## Computed outward shift of the neighbours and maximum shift of a host atom for a set of point defects in crystals that contain cobalt

For 9 point defects in crystals that contain cobalt, the outward shift of the neighbours and maximum shift of a host atom were calculated with MEAM in LAMMPS. The values are given below.

```
crystal   crystal structure                                                       defect  mean outward shift of neighbours (Å)  max. shift of a host atom (Å)
Al3Co2Ni              P-3m1  Co-on-Al antisite (next to 6 Co and 2 Ni), cell of 36 atoms                                   0.2                           0.20
CoNi3            Cu3Au type                                 Ni vacancy, cell of 31 atoms                                   0.0                           0.01
Fe4Co                  I4/m                          Fe-on-Co antisite, cell of 25 atoms                                   0.0                           0.01
CoPd                   R-3m                          Pd-on-Co antisite, cell of 32 atoms                                   0.0                           0.03
Co5Ni4               I4/mmm         Co vacancy (next to 6 Co and 6 Ni), cell of 26 atoms                                   0.0                           0.03
CoCu5                  R-3m                          Cu-on-Co antisite, cell of 24 atoms                                   0.0                           0.00
FeCo                 P2_1/m                          Co-on-Fe antisite, cell of 32 atoms                                   0.0                           0.05
Co2Pd                  Immm                          Co-on-Pd antisite, cell of 27 atoms                                   0.0                           0.03
Fe3Co2               I4/mmm         Fe vacancy (next to 4 Co and 4 Fe), cell of 24 atoms                                  -0.2                           0.17
```

The maximum shift of a host atom ranges from 0.00 Å for the Cu-on-Co antisite in CoCu5 to 0.20 Å for the Co-on-Al antisite in Al3Co2Ni. No clear relation between the outward shift of the neighbours and the maximum shift of a host atom is seen in this table.